## Band gap, volume per atom and effective electron mass of crystals that contain oxygen

This table holds 7 crystals that contain oxygen. The band gap, volume per atom and effective electron mass shown for each were calculated with TPSS in VASP.

```
crystal                    band gap (eV)  volume per atom (Å³)  electron mass (mₑ)
HfSiO4 (Imm2)                      5.128                 23.86                0.66
ZnSO4 (I-4)                        4.857                 16.09                0.61
SrSO3 (P2_1/m)                     4.635                 14.46                1.01
BaSrZr2O6 (Fm-3m)                  3.357                 14.70                0.50
BaSrZr2O6 (P4/mmm)                 3.351                 14.70                0.50
BaZrO3 (cubic perovskite)          3.288                 14.96                0.50
SnO2 (Pbca)                        1.162                 13.07                0.18
```

As a rule, where the band gap is larger, the volume per atom is larger too. There are exceptions, such as SrSO3 and BaZrO3: SrSO3 has the larger band gap (4.635 eV against 3.288 eV), yet its volume per atom is smaller (14.46 Å³ against 14.96 Å³). The largest volume per atom in the table belongs to HfSiO4 (23.86 Å³), the smallest to SnO2 (13.07 Å³).